**Maximum gap near the Fermi level and defect formation energy for a set of point defects in crystals that contain selenium**

For 16 point defects in crystals that contain selenium, the table gives maximum gap near the Fermi level and defect formation energy. The values come from r2SCAN calculations that I run in VASP.

```
crystal       crystal structure                                                              defect  max. gap near the Fermi level (eV)  defect formation energy (eV)
Pb6SeS5                    P2/m                           S vacancy (site 3 of 3), cell of 23 atoms                                 0.2                         2.529
Cd3TeSeS                   P3m1                                   Ar interstitial, cell of 25 atoms                                 0.4                         2.304
Ge3SnSe3S                   R3m                 Ge vacancy (next to 3 S and 3 Se), cell of 31 atoms                                 0.5                         0.265
WSeS                          –                            S-on-W antisite, sheet, cell of 36 atoms                                 0.5                         5.588
W2MoSeS5                      –           W vacancy (next to 5 S and 1 Se), sheet, cell of 26 atoms                                 0.6                         6.677
BiSbTe2Se                     –  Se-on-Sb antisite (next to 1 Se and 5 Te), sheet, cell of 20 atoms                                 0.6                         1.123
VCu3Se4                   P-43m                                   Se interstitial, cell of 33 atoms                                 0.6                         2.183
In5AgSe4S4                P-42m                                  S-on-Se antisite, cell of 28 atoms                                 0.6                        -0.070
ZrPtSn2Se4S4                  –  Sn-on-Se antisite (next to 1 Pt and 2 Sn), sheet, cell of 36 atoms                                 0.7                         1.345
ScAl2GaSe6                   R3                                   Xe interstitial, cell of 41 atoms                                 0.7                         5.534
ZnCdSe2                     R3m                                   Cd interstitial, cell of 29 atoms                                 0.8                         2.309
BaLiAgGeSe4                 I-4                                        Li vacancy, cell of 31 atoms                                 1.1                         2.584
Th2SeN2                  I4/mmm                                         N vacancy, cell of 24 atoms                                 1.5                         4.569
Mg2SeS                       Cm                          Mg vacancy (site 6 of 6), cell of 35 atoms                                 1.7                         5.695
ZnAlInSe4                   I-4                                 In-on-Al antisite, cell of 35 atoms                                 2.0                         0.874
ZnAl2Se4                    I-4                                        Zn vacancy, cell of 34 atoms                                 2.5                         3.738
```

The maximum gap near the Fermi level ranges from 0.2 eV for the S vacancy in Pb6SeS5 up to 2.5 eV for the Zn vacancy in ZnAl2Se4. The maximum gap near the Fermi level tells you little about the defect formation energy here. The two show no clear link in this table. The mean maximum gap near the Fermi level is 1.8 eV among the crystals that contain zinc (there are 3) and 0.7 eV among the others. I treat the defects as neutral and take their energies for atoms exchanged with the pure elements.